Density, mean nearest-neighbour distance and maximum atomic spin moment in crystals of three elements, calculated values

Calculated data: density, mean nearest-neighbour distance and maximum atomic spin moment of 7 crystals of three elements. Method: PBEsol. Program: the unnamed code. The mean atomic mass is given for reference. It follows directly from the formula.

| crystal | structure | mean atomic mass (u) | density (g/cm³) | mean nearest-neighbour distance (Å) | max. spin moment of an atom (μB) |
|---|---|---|---|---|---|
| Ti3NbO8 | Cmmm | 30 | 5.39 | 2.082 | 0.2 |
| TiCr3N4 | Pm-3m | 32 | 6.18 | 2.059 | 2.0 |
| Nd2CoO4 | I4/mmm | 59 | 7.79 | 2.119 | 2.7 |
| Gd2CuO4 | I4/mmm | 63 | 8.39 | 2.116 | 6.8 |
| EuZn2Sb2 | P-3m1 | 105 | 6.94 | 2.783 | 6.8 |
| CoIr2Ru | Cm | 136 | 17.34 | 2.598 | 1.1 |
| SrMnBi2 | I4/mmm | 140 | 8.21 | 3.046 | 3.8 |

The largest mean nearest-neighbour distance is that of SrMnBi2, at 3.046 Å. The smallest mean nearest-neighbour distance is that of TiCr3N4, at 2.059 Å. Mean nearest-neighbour distance and mean atomic mass tend to rise together. Where the mean nearest-neighbour distance is larger, the mean atomic mass is mostly higher. An example that breaks the trend is Ti3NbO8, whose mean nearest-neighbour distance of 2.082 Å is larger than the 2.059 Å of TiCr3N4, but whose mean atomic mass of 30 u is lower than the 32 u of TiCr3N4.